For 14 crystals of space group P6_422, we calculated the densities with PBE in the unnamed plane-wave code, and the results are collected below. The mean atomic mass depends only on the formula, so it is not an outcome of the calculations.

```
crystal  density (g/cm³)  mean atomic mass (u)
BAs                 5.51                    43
TaSi2               8.95                    79
VSi2                4.64                    36
Sb                  5.57                   122
NbSi2               5.60                    50
WSi2                9.75                    80
Sn                  5.98                   119
Al                  1.98                    27
Si                  2.57                    28
Ge                  5.56                    73
Br                  4.39                    80
K                   0.71                    39
BeH2                0.70                     4
B                   2.54                    11
```

WSi2 has the highest density in the table, at 9.75 g/cm³, while BeH2 has the lowest density, at 0.70 g/cm³. On the whole, crystals with a higher mean atomic mass also have a higher density, though the trend is not strict. This does not hold for Br and NbSi2. The mean atomic mass of Br is higher (80 u against 50 u), but its density of 4.39 g/cm³ is lower than the 5.60 g/cm³ of NbSi2. Br has heavier atoms than NbSi2 but is less dense. The reason is the volume per atom, which is 30.2 Å³ for Br and 14.7 Å³ for NbSi2.